### Density of states near the Fermi level and Fermi velocity for a set of elemental crystals

All the values in the table below come from calculations, not measurements: LDA in Elk was used to work out the density of states near the Fermi level and Fermi velocity of 17 elemental crystals. A separate method, r2SCAN, was used to relax the crystal structures before these calculations were run.

```
crystal  structure  DOS within 0.2 eV of the Fermi level (states/eV per atom)  mean Fermi velocity (×10⁵ m/s)
Ag             bcc                                                      0.286                          13.632
Au             fcc                                                      0.292                          13.132
Ag             hcp                                                      0.294                          12.935
Al             fcc                                                      0.387                          15.030
Sn        I4_1/amd                                                      0.489                          12.453
Os             hcp                                                      0.595                           7.966
Sb             bcc                                                      0.628                          13.978
Ru             hcp                                                      0.812                           6.468
Ir             fcc                                                      0.918                           7.885
Mo             hcp                                                      1.281                           5.189
Rh             fcc                                                      1.327                           6.058
Nb             bcc                                                      1.538                           5.551
Pt             fcc                                                      1.845                           4.204
Hf             bcc                                                      1.870                           4.006
Y              hcp                                                      2.019                           2.534
Pd             fcc                                                      2.202                           2.909
Ti             bcc                                                      2.284                           2.995
```

The Fermi velocity ranges from 2.534 ×10⁵ m/s for Y up to 15.030 ×10⁵ m/s for Al. In most cases, a crystal whose Fermi velocity is higher has a lower density of states near the Fermi level. Compared with Ag (hcp), Sb has the higher Fermi velocity (13.978 ×10⁵ m/s against 12.935 ×10⁵ m/s), yet its density of states near the Fermi level of 0.628 states/eV per atom is higher than the 0.294 states/eV per atom of Ag (hcp).